### Distance to the site's neighbours and change in volume per atom in a set of point defects in crystals that contain cadmium

All of the numbers in the following table come from calculations with r2SCAN, run in VASP. They give the distance to the site's neighbours and change in volume per atom of 13 point defects in crystals that contain cadmium.

| crystal | crystal structure | defect | mean distance to neighbours (Å) | change in volume (%) |
|---|---|---|---|---|
| CdGeO3 | R-3c | Ga-doped, cell of 40 atoms | 1.9840 | 0.910 |
| CdGeP2 | I-42d | B-doped, cell of 32 atoms | 2.0211 | −3.311 |
| Cr2CdO4 | spinel | In-doped, cell of 28 atoms | 2.1149 | 0.588 |
| ZnCdO2 | P3m1 | P-doped, cell of 32 atoms | 2.2713 | 3.338 |
| CsYCdSe3 | Cmcm | 16.7% Al | 2.3964 | −0.329 |
| BaCdSbF | P4/nmm | 12.5% Si | 2.7359 | −1.185 |
| Mg2ZnCdS4 | R3m | Cl-doped, cell of 32 atoms | 2.7664 | 1.110 |
| Mg2Cd4Se3S3 | P-3m1 | 8.33% Ag | 2.7956 | −0.424 |
| CdPd5Se | P4/mmm | 10% Pt | 2.8102 | 0.121 |
| Cd4TeSe3 | P3m1 | Sb-doped, cell of 32 atoms | 2.9924 | 1.778 |
| Mg3Cd3Te5Se | P3m1 | Sb-doped, cell of 36 atoms | 3.0566 | 1.795 |
| CaCd2P2 | P-3m1 | K-doped, cell of 30 atoms | 3.1279 | 1.504 |
| SrCd | CsCl type | Ca-doped, cell of 32 atoms | 3.4146 | −0.972 |

If we sort the table by change in volume per atom, P-doped ZnCdO2 comes out on top with 3.338 %, and B-doped CdGeP2 sits at the bottom with −3.311 %. For these crystals, the change in volume per atom varies without any clear link to the distance to the site's neighbours. The mean change in volume per atom is 1.612 % for the 3 crystals that contain oxygen and 0.009 % for the crystals that remain.